We report the densities of states near the Fermi level of 13 crystals that contain tantalum, calculated at the PBE level with CP2K. The crystal structures were relaxed beforehand with PBEsol. Unlike the other columns, the mean atomic mass follows from the composition.

| crystal | structure | DOS within 0.2 eV of the Fermi level (states/eV per atom) | mean atomic mass (u) |
|---|---|---|---|
| TaSi4C5 | R3m | 0.240 | 35.33 |
| TaVS5 | Pm | 0.478 | 56.03 |
| TaNb4N5 | R-3m | 0.451 | 62.26 |
| TaNb3N4 | R-3m | 0.436 | 64.46 |
| SrTaP2Cl | Ima2 | 0.180 | 73.19 |
| TaNiSi2 | P4/mmm | 0.602 | 73.95 |
| TaNbC2 | R-3m | 0.331 | 74.47 |
| Ta2NbC3 | Immm | 0.308 | 81.81 |
| TiTaCo2 | P4/mmm | 0.903 | 86.67 |
| HfTaCN | P4/mmm | 0.314 | 96.36 |
| Ta4WC5 | Immm | 0.364 | 96.77 |
| TaW2N3 | P-6m2 | 0.411 | 98.44 |
| Ta6CN2 | P312 | 0.294 | 125.08 |

Among these crystals, TiTaCo2 has the highest density of states near the Fermi level (0.903 states/eV per atom) and SrTaP2Cl the lowest (0.180 states/eV per atom). No clear trend links the mean atomic mass to the density of states near the Fermi level within this table.

A similar mean atomic mass does not mean a similar density of states near the Fermi level: SrTaP2Cl and TaNiSi2 have 73.19 u and 73.95 u, but 0.180 states/eV per atom and 0.602 states/eV per atom. The mean density of states near the Fermi level comes to 0.308 states/eV per atom across the 6 crystals that contain carbon, and to 0.494 states/eV per atom across the others.